**Calculated density and mean nearest-neighbour distance of crystals of space group Imm2**

For 14 crystals of space group Imm2, the density and mean nearest-neighbour distance listed here were calculated with PET-OMAD-S, using UPET 0.3.1. As for the mean atomic mass, it follows from the formula and involves no calculation.

```
crystal      density (g/cm³)  mean atomic mass (u)  mean nearest-neighbour distance (Å)
Si5C                    2.61                 25.41                               2.0586
CsTlP2S6                3.65                 59.16                               2.2944
Ga3AsP2                 4.58                 57.67                               2.3671
GaIn2P3                 4.61                 65.38                               2.4212
Al2Ga3As5               4.64                 63.77                               2.4548
LiIn2BiSeS              5.48                 92.77                               2.5742
BaZrSi2Ge2              5.50                 71.66                               2.5956
AlIn2Sb2N               5.77                 85.69                               2.4191
MgZnHgTe3               5.84                112.18                               2.7212
AlGa2In2N5              6.08                 46.61                               2.0012
ZrMoP2                  6.49                 62.28                               2.4958
TiNbVN3                 6.84                 38.96                               2.0693
GeBi2Te2Se2             7.15                129.10                               2.7800
HfMoAs2                10.14                106.07                               2.5840
```

A higher mean atomic mass is, for the most part, accompanied by a larger mean nearest-neighbour distance. For AlIn2Sb2N, the mean atomic mass of 85.69 u exceeds the 62.28 u of ZrMoP2, yet its mean nearest-neighbour distance is smaller, 2.4191 Å against 2.4958 Å, contrary to the trend.

Calculations of this kind do not show whether all of these crystals can be made, and some of them exist only on paper.